**Summary of density and mean nearest-neighbour distance for crystals of space group P3m1**

For 9 crystals of space group P3m1, the density and mean nearest-neighbour distance were calculated with PET-OMat-S, using UPET 0.3.1, and are summarised in the table.

```
crystal,density (g/cm³),mean nearest-neighbour distance (Å)
ZrSi2GeO8,2.257,1.667
YAl7N8,3.529,1.927
Al6As5N,3.585,2.332
GaB3P2N2,3.857,1.808
ZnCdSeS,4.820,2.444
ScAlIn4As5N,4.898,2.474
Co7SiGe,8.513,2.365
Ni2AgAuPd2Sn2,9.629,2.542
NiWMo,12.852,2.664
```

The density and the mean nearest-neighbour distance tend to rise together, with a higher density usually accompanied by a larger mean nearest-neighbour distance. The tendency does not hold for GaB3P2N2 compared with YAl7N8. With density values of 3.857 g/cm³ and 3.529 g/cm³, their mean nearest-neighbour distances are 1.808 Å and 1.927 Å, so the mean nearest-neighbour distance of GaB3P2N2 is smaller. A similar density does not imply a similar mean nearest-neighbour distance: YAl7N8 and Al6As5N, with 3.529 g/cm³ and 3.585 g/cm³, have a mean nearest-neighbour distance of 1.927 Å and 2.332 Å, respectively.